Using LDA+U within GPAW 26.7.0, we calculated the band gaps of 7 crystals that contain hafnium. The results are collected in the table. Prior to these calculations, all structures had been relaxed using PBE. The mean atomic mass requires no calculation and is obtained from the chemical formula.

```
crystal    structure  mean atomic mass (u)  band gap (eV)
HfTiV2O8          Pm                  38.0           1.22
HfV3O8          C2/m                  38.3           0.71
Hf2InCuO6     P4/mmm                  63.1           0.00
HfTi3O8         C2/m                  37.5           1.85
HfNb3O8         C2/m                  48.8           0.00
Hf2InAuO6     P4/mmm                  76.5           0.00
HfVO4         Pmc2_1                  48.9           1.30
```

Although HfNb3O8 and HfVO4 have nearly the same mean atomic mass (48.8 u and 48.9 u), their band gap differs clearly, at 0.00 eV and 1.30 eV. In general, the band gap is smaller where the mean atomic mass is higher, although the relation is not strict. This tendency is not without exceptions. Although HfVO4 has the higher mean atomic mass (48.9 u against 38.3 u for HfV3O8), its band gap of 1.30 eV is larger than that of HfV3O8, 0.71 eV.